## Calculated lattice parameter a, density and band gap for crystals of space group I4/mmm that contain oxygen

The table lists 7 crystals of space group I4/mmm that contain oxygen with their lattice parameter a, density and band gap, calculated with SCAN in VASP.

| crystal | a (Å) | density (g/cm³) | band gap (eV) |
|---|---|---|---|
| Bi2SeO2 | 3.8888 | 9.465 | 0.70 |
| La2PtO4 | 4.0452 | 8.566 | 0.00 |
| Ba2HfO4 | 4.1488 | 7.385 | 3.78 |
| Sb2SeO2 | 3.7694 | 7.008 | 0.25 |
| Ba3In2O6 | 4.1977 | 6.432 | 1.29 |
| As2SeO2 | 3.5688 | 6.113 | 0.00 |
| Sr2SnO4 | 4.0548 | 5.723 | 3.49 |

Crystals with a larger band gap mostly have a larger lattice parameter a as well. For Sb2SeO2 and La2PtO4, the band gap is 0.25 eV and 0.00 eV, and the lattice parameter a is 3.7694 Å and 4.0452 Å. Here the crystal with the larger band gap has the smaller lattice parameter a, against the tendency. Of the crystals listed, 3 contain selenium. Their mean band gap is 0.32 eV, compared with 2.14 eV for the others. Along As2SeO2 0.00 eV, Sb2SeO2 0.25 eV, Bi2SeO2 0.70 eV, where one element is replaced by the next in its group, the band gap grows step by step.